### Calculated effective electron mass, formation energy, density and mean nearest-neighbour distance for a set of crystals that contain nitrogen

For 6 crystals that contain nitrogen, the effective electron mass, formation energy, density and mean nearest-neighbour distance were computed with WC in Quantum ESPRESSO. The table shows them.

```
crystal   structure  electron mass (mₑ)  formation energy (eV/atom)  density (g/cm³)  mean nearest-neighbour distance (Å)
NaN3           R-3m               1.501                       -0.14            1.808                                 1.52
SiGeC4N8      P-43m               1.131                        0.00            1.389                                 1.28
AgNO3           R3m               0.802                       -0.25            4.662                                 1.53
B2PN          P-4m2               0.249                       -0.37            3.205                                 1.73
ZnSiN2         P3m1               0.225                       -0.59            4.813                                 1.78
ScInN2       P4/mmm               0.103                       -0.90            6.508                                 2.28
```

SiGeC4N8 has the highest formation energy in the table (0.00 eV/atom). The lowest formation energy belongs to ScInN2 (-0.90 eV/atom). The order by formation energy is the exact reverse of the order by mean nearest-neighbour distance, without exception.